The table gives ionisation energy and minimum direct gap of 9 films with (110) faces. These are calculated values, obtained with PBEsol+D3 in GPAW. Structures were not relaxed in these runs. They had been relaxed earlier with PBEsol.

| crystal | crystal structure | film | ionisation energy (eV) | minimum direct gap (eV) |
|---|---|---|---|---|
| MgSe(110) | zinc blende | 10.5 Å | 6.3 | 2.7 |
| ZnS(110) | zinc blende | 7.6 Å | 6.1 | 2.5 |
| GaN(110) | zinc blende | 7.9 Å | 5.8 | 1.7 |
| BP(110) | zinc blende | 6.4 Å | 5.8 | 1.5 |
| Na2ZnGeO4(110) | C222_1 | 10.9 Å | 5.5 | 2.7 |
| BAs(110) | zinc blende | 8.5 Å | 5.1 | 1.3 |
| SiC(110) | zinc blende | 6.2 Å, H-capped | 5.1 | 2.4 |
| Cu4SeO(110) | P-43m | 13.2 Å | 5.0 | 0.5 |
| In2SbAs(110) | – | 9 Å, As at the surface | 4.7 | 0.6 |

In most cases, a higher ionisation energy goes with a larger minimum direct gap. Compare BP(110) and SiC(110). Ionisation energy: 5.8 eV and 5.1 eV. Minimum direct gap: 1.5 eV and 2.4 eV. So BP(110) has the higher ionisation energy but the smaller minimum direct gap.